For this part of the work we calculated the mean nearest-neighbour distance, electronic permittivity and minimum optical phonon frequency of 11 crystals that contain oxygen, using PBEsol as implemented in VASP, and the results are collected in the table below. Unlike the other columns, the mean atomic mass was not calculated but taken from the formula of each crystal.

```
crystal             mean nearest-neighbour distance (Å)  electronic relative permittivity  min. optical phonon at Γ (cm⁻¹)  mean atomic mass (u)
KGaSnO4 (P6_3)                                   1.9922                              3.16                           -94.24                 41.65
BaSrMgTeO6 (F-43m)                               2.1282                              3.92                           -45.49                 47.28
Si3GeO8 (Immm)                                   1.7807                              3.66                           201.19                 23.74
Sr2ZrHfO6 (Fm-3m)                                2.2222                              4.54                          -177.26                 54.09
ZrSnO4 (Cmmm)                                    2.0798                              4.72                           118.29                 45.66
VInO4 (C2/m)                                     1.7728                              4.11                            37.89                 38.29
CaTiO3 (Pnma)                                    2.0269                              6.33                            53.78                 27.19
K4SnO4 (P-43m)                                   2.3672                              3.06                            27.46                 37.68
TiGe3O8 (Immm)                                   1.8943                              5.23                            92.49                 32.81
SrZrTeO2 (P4/mmm)                                2.4528                              7.26                          -144.06                 67.69
ScInO3 (R3c)                                     2.0743                              4.80                           140.83                 41.55
```

Among these crystals, Si3GeO8 has the highest minimum optical phonon frequency, at 201.19 cm⁻¹, while Sr2ZrHfO6 has the lowest, at -177.26 cm⁻¹. In most cases, the crystals whose mean atomic mass is higher are those whose minimum optical phonon frequency is lower.

Against this trend, ZrSnO4 combines a higher mean atomic mass than K4SnO4 (45.66 u versus 37.68 u) with a minimum optical phonon frequency that is higher (118.29 cm⁻¹ versus 27.46 cm⁻¹). Another pair that departs from the tendency is ScInO3 and CaTiO3. Although the mean atomic mass of ScInO3 is higher, at 41.55 u compared with 27.19 u, its minimum optical phonon frequency is higher, with 140.83 cm⁻¹ against 53.78 cm⁻¹ for CaTiO3. Taking the mean minimum optical phonon frequency separately, we obtain -122.27 cm⁻¹ for the 3 crystals that contain strontium and 72.21 cm⁻¹ for all others.

For the phonon frequencies collected here, a negative number marks an imaginary frequency. When one appears, the structure in this form is not a stable one. Whether each of these crystals can be prepared is not something the calculations can answer, and a number of them exist only on paper.